Calculations with PBE in VASP 6.6.1 gave the effective electron mass, band gap and volume per atom shown below for 9 crystals that contain caesium.

| crystal | structure | electron mass (mₑ) | band gap (eV) | volume per atom (Å³) |
|---|---|---|---|---|
| CsRbGeF6 | F-43m | 0.68 | 6.0 | 20.16 |
| CsLiBrCl | R3m | 0.41 | 4.2 | 31.11 |
| Cs2SrZnBr6 | I4/m | 0.35 | 2.8 | 36.51 |
| CsH | CsCl type | 0.38 | 2.6 | 28.72 |
| CsLaNb2O7 | P4/mmm | 0.52 | 1.6 | 16.10 |
| CsKAgSbCl6 | F-43m | 0.35 | 1.3 | 31.18 |
| CsScNb2O7 | P4/mmm | 0.48 | 1.1 | 15.43 |
| Cs2SnPbI3Cl3 | Pmmm | 0.21 | 1.1 | 44.42 |
| CsSnI2Cl | P4/mmm | 0.11 | 0.5 | 44.99 |

Sorting by volume per atom shows a tendency: a larger volume per atom is usually paired with a smaller effective electron mass. Compare CsRbGeF6 and CsScNb2O7. The volume per atom is 20.16 Å³ for CsRbGeF6 and 15.43 Å³ for CsScNb2O7, and the effective electron mass is 0.68 mₑ for CsRbGeF6 and 0.48 mₑ for CsScNb2O7. The crystal with the larger volume per atom thus has the larger effective electron mass, against the tendency.

These calculations do not show whether all of these crystals can be made. Some exist only on paper.